Crystals of the NiAs type that contain carbon: calculated formation energy and lattice parameter a

Below we give the formation energy and lattice parameter a for 6 crystals of the NiAs type that contain carbon, as calculated with PET-MAD-S 1.6 in UPET. The mean atomic mass column reflects the composition only and is not a result of the calculations.

| crystal | mean atomic mass (u) | formation energy (eV/atom) | a (Å) |
|---|---|---|---|
| SiC | 20.05 | 0.54 | 2.84 |
| VC | 31.48 | −0.39 | 2.82 |
| TaC | 96.48 | −0.37 | 3.14 |
| HfC | 95.25 | −0.57 | 3.26 |
| PbC | 109.61 | 1.90 | 3.53 |
| ZrC | 51.62 | −0.85 | 3.36 |

With 3.53 Å, PbC reaches the largest lattice parameter a of the set. VC marks the other end with 2.82 Å. A higher mean atomic mass mostly goes with a larger lattice parameter a in this set. Compared with ZrC, TaC has a higher mean atomic mass (96.48 u against 51.62 u), yet a smaller lattice parameter a (3.14 Å against 3.36 Å), contrary to the trend.